## Calculated volume per atom and density of crystals of space group C2/m

Listed: volume per atom and density of 15 crystals of space group C2/m, computed with LDA in VASP 6.6.1. The mean atomic mass is given by the chemical formula alone and was not calculated.

```json
[
  {"crystal": "InTe", "mean atomic mass (u)": 121, "volume per atom (Å³)": 29.505, "density (g/cm³)": 6.82},
  {"crystal": "In", "mean atomic mass (u)": 115, "volume per atom (Å³)": 25.096, "density (g/cm³)": 7.60},
  {"crystal": "Hf3NbSe8", "mean atomic mass (u)": 105, "volume per atom (Å³)": 22.792, "density (g/cm³)": 7.65},
  {"crystal": "Hf3TiSe8", "mean atomic mass (u)": 101, "volume per atom (Å³)": 22.689, "density (g/cm³)": 7.41},
  {"crystal": "KYAl8", "mean atomic mass (u)": 34, "volume per atom (Å³)": 20.417, "density (g/cm³)": 2.80},
  {"crystal": "Si4Ge", "mean atomic mass (u)": 37, "volume per atom (Å³)": 20.315, "density (g/cm³)": 3.02},
  {"crystal": "Mg3Al4", "mean atomic mass (u)": 26, "volume per atom (Å³)": 18.189, "density (g/cm³)": 2.36},
  {"crystal": "TaNbV2S8", "mean atomic mass (u)": 53, "volume per atom (Å³)": 16.912, "density (g/cm³)": 5.17},
  {"crystal": "Li5AuCl6", "mean atomic mass (u)": 37, "volume per atom (Å³)": 16.842, "density (g/cm³)": 3.65},
  {"crystal": "NiIrSi4", "mean atomic mass (u)": 61, "volume per atom (Å³)": 14.021, "density (g/cm³)": 7.17},
  {"crystal": "Y2Sc2InN5", "mean atomic mass (u)": 45, "volume per atom (Å³)": 12.441, "density (g/cm³)": 6.04},
  {"crystal": "In2Si2O7", "mean atomic mass (u)": 36, "volume per atom (Å³)": 11.762, "density (g/cm³)": 5.11},
  {"crystal": "ScAlInN3", "mean atomic mass (u)": 38, "volume per atom (Å³)": 10.612, "density (g/cm³)": 5.97},
  {"crystal": "Ga2O3", "mean atomic mass (u)": 37, "volume per atom (Å³)": 10.284, "density (g/cm³)": 6.05},
  {"crystal": "NaCrO2", "mean atomic mass (u)": 27, "volume per atom (Å³)": 9.531, "density (g/cm³)": 4.66}
]
```

A tendency is seen: as the density rises, the mean atomic mass mostly rises with it. Against this trend, the mean atomic mass of Ga2O3 (37 u) is lower than that of TaNbV2S8 (53 u), even though the density of Ga2O3 (6.05 g/cm³) is higher than that of TaNbV2S8 (5.17 g/cm³). The density of TaNbV2S8 is below that of Ga2O3 in spite of heavier atoms. This follows from the larger volume per atom of TaNbV2S8, 16.912 Å³ against 10.284 Å³, since density equals mean atomic mass divided by volume per atom.